Computed ionisation energy and electron affinity of films with (110) faces

The values of ionisation energy and electron affinity in the table come from LDA calculations in GPAW 26.7.0 on 8 films with (110) faces. A relaxation with PBEsol precedes these calculations and fixes the structures.

| crystal | crystal structure | film | ionisation energy (eV) | electron affinity (eV) |
|---|---|---|---|---|
| Ga2BiAs(110) | – | 9 Å, As at the surface | 4.8 | 4.72 |
| GaN(110) | – | 10 Å, Ga at the surface | 6.2 | 4.47 |
| SnS(110) | Pnma | 7.5 Å | 5.4 | 4.38 |
| ScInN2(110) | – | 9 Å, Sc at the surface | 4.2 | 4.08 |
| InP(110) | zinc blende | 8.3 Å | 5.4 | 4.08 |
| Ga2BiSb(110) | – | 9 Å, Bi at the surface | 4.3 | 4.07 |
| MgCdTe2(110) | I-42d | 6.9 Å | 5.7 | 3.79 |
| GaCuSe2(110) | I-42d | 4.0 Å | 5.6 | 3.78 |

The electron affinity ranges from 3.78 eV for GaCuSe2(110) to 4.72 eV for Ga2BiAs(110). We find no clear link between the electron affinity and the ionisation energy in this set.